**Table: maximum atomic spin moment and gap between filled and empty levels for point defects in crystals that contain silicon**

For 15 point defects in crystals that contain silicon, the maximum atomic spin moment and gap between filled and empty levels were computed with PBE in the unnamed plane-wave code. The table shows them.

| crystal | crystal structure | defect | max. spin moment of an atom (μB) | gap between filled and empty levels (eV) |
|---|---|---|---|---|
| LuScSi2O7 | C2 | F-doped, cell of 33 atoms | 0.225 | 0.00 |
| Si9Ge3N16 | P1 | N vacancy (site 3 of 16), cell of 27 atoms | 0.093 | 0.27 |
| ZrHfSi2O8 | I-4m2 | Si vacancy (site 2 of 2), cell of 35 atoms | 0.760 | 0.00 |
| ZnSiO3 | R-3 | Zn-on-Si antisite, cell of 40 atoms | 0.214 | 0.27 |
| ScInSi2O7 | C2 | Sc interstitial, cell of 34 atoms | 0.254 | 0.32 |
| Ge2SiN4 | Pm | Ge vacancy (site 1 of 4), cell of 41 atoms | 0.642 | 0.07 |
| ZnSiN2 | Pna2_1 | Bi-doped, cell of 32 atoms | 0.176 | 0.00 |
| Mg2SiO4 | spinel | Al-doped, cell of 56 atoms | 0.076 | 0.00 |
| TiSi2O6 | C2 | N-doped, cell of 36 atoms | 0.504 | 0.58 |
| Mg2SiSnO6 | R3 | Al-doped, cell of 70 atoms | 0.040 | 0.00 |
| Y2Si2O7 | C2/m | 12.5% Ga | 0.258 | 0.00 |
| Ru2SiGe | P2_1 | close pair of Co dopants, cell of 32 atoms | 0.824 | 0.00 |
| SiGeO4 | P2_1/c | Cr-doped, cell of 48 atoms | 1.648 | 0.19 |
| SiGe5N8 | Pm | Ge vacancy (site 4 of 5), cell of 41 atoms | 0.636 | 0.00 |
| ZnAl6SiN8 | Pm | N vacancy (site 5 of 6), cell of 31 atoms | 0.073 | 0.37 |

I see no clear link between the gap between filled and empty levels and the maximum atomic spin moment here. The maximum atomic spin moment ranges from 0.040 μB for Al-doped Mg2SiSnO6 to 1.648 μB for Cr-doped SiGeO4.